### Crystals that contain silicon: computed mean nearest-neighbour distance and density of states near the Fermi level

Listed below are the mean nearest-neighbour distance and density of states near the Fermi level of 8 crystals that contain silicon. The values were calculated with SIESTA at the PBE level.

| crystal | structure | mean nearest-neighbour distance (Å) | DOS within 0.2 eV of the Fermi level (states/eV per atom) |
|---|---|---|---|
| Si3C | C2 | 1.95 | 0.26 |
| Co7SiGe | P3m1 | 2.38 | 1.16 |
| Ni2Ir2SiGe3 | Pm | 2.41 | 0.36 |
| MoSi | P2_13 | 2.45 | 0.69 |
| Ti3WSi4 | Pm | 2.48 | 0.58 |
| ZrPtRuSi2 | I-4m2 | 2.49 | 0.39 |
| Pt2SiPb | Pmc2_1 | 2.52 | 0.43 |
| ZrTi2MoSi4 | Pmmm | 2.59 | 0.55 |

The mean nearest-neighbour distance and the density of states near the Fermi level of the listed crystals do not appear to be correlated in any clear way. The largest mean nearest-neighbour distance is found for ZrTi2MoSi4 (2.59 Å), the smallest for Si3C (1.95 Å).